**Crystals that contain vanadium, mean nearest-neighbour distance, Young's modulus and bulk modulus**

Calculated values, PET-OMAD-S in UPET 0.3.1: mean nearest-neighbour distance, Young's modulus and bulk modulus for 8 crystals that contain vanadium, one row per crystal.

```
crystal    structure  mean nearest-neighbour distance (Å)  Young's modulus (GPa)  bulk modulus (GPa)
VW2MoSi8         P-1                                2.559                    378               201.8
Li4Hf2TaV       Pmm2                                2.721                     63                62.1
VMoN2           R-3m                                2.067                    228               320.3
Zr2VN3         P-3m1                                2.177                    314               247.1
VMoC2          P-3m1                                2.118                    530               318.5
TaV2WCN3        P3m1                                2.103                    518               320.6
HfVSi4          Amm2                                2.502                    211               145.5
HfVN2           R-3m                                2.136                    356               260.1
```

The mean nearest-neighbour distance of Li4Hf2TaV, 2.721 Å, is the largest mean nearest-neighbour distance here, while that of VMoN2, 2.067 Å, is the smallest mean nearest-neighbour distance. As a rough rule, a higher bulk modulus comes with a smaller mean nearest-neighbour distance in these crystals. One exception is VW2MoSi8: its bulk modulus is higher than that of HfVSi4 (201.8 GPa against 145.5 GPa), yet its mean nearest-neighbour distance is larger (2.559 Å against 2.502 Å).